## Calculated elastic constant C11, maximum zone-centre phonon frequency without LO shift and density for crystals of space group Pm-3m

The elastic constant C11, maximum zone-centre phonon frequency without LO shift and density of 7 crystals of space group Pm-3m were calculated with PBEsol, using VASP 6.6.1, and are given in the table.

| crystal | C11 (GPa) | max. phonon at Γ, no LO shift (cm⁻¹) | density (g/cm³) |
|---|---|---|---|
| Ca3PCl3 | 104 | 275.98 | 2.402 |
| Mg3PCl3 | 113 | 336.69 | 2.501 |
| Sr3PCl3 | 91 | 225.94 | 3.141 |
| Ca4Te3Se | 98 | 192.08 | 4.322 |
| Y3MgO | 134 | 370.86 | 4.675 |
| Sc3NbN4 | 526 | 537.94 | 5.441 |
| Cr3InN | 455 | 591.38 | 8.150 |

Maximum zone-centre phonon frequency without LO shift tends to be higher where elastic constant C11 is higher. Ca4Te3Se and Sr3PCl3 go against this: Ca4Te3Se has the higher elastic constant C11 (98 GPa against 91 GPa) but the lower maximum zone-centre phonon frequency without LO shift (192.08 cm⁻¹ against 225.94 cm⁻¹).

Elastic constant C11 spans from 91 GPa for Sr3PCl3 to 526 GPa for Sc3NbN4. Series with one element going down its group: Mg3PCl3 113 GPa, Ca3PCl3 104 GPa, Sr3PCl3 91 GPa. Elastic constant C11 falls at each step. Mean elastic constant C11: 103 GPa for the 3 crystals that contain chlorine, 303 GPa for the others.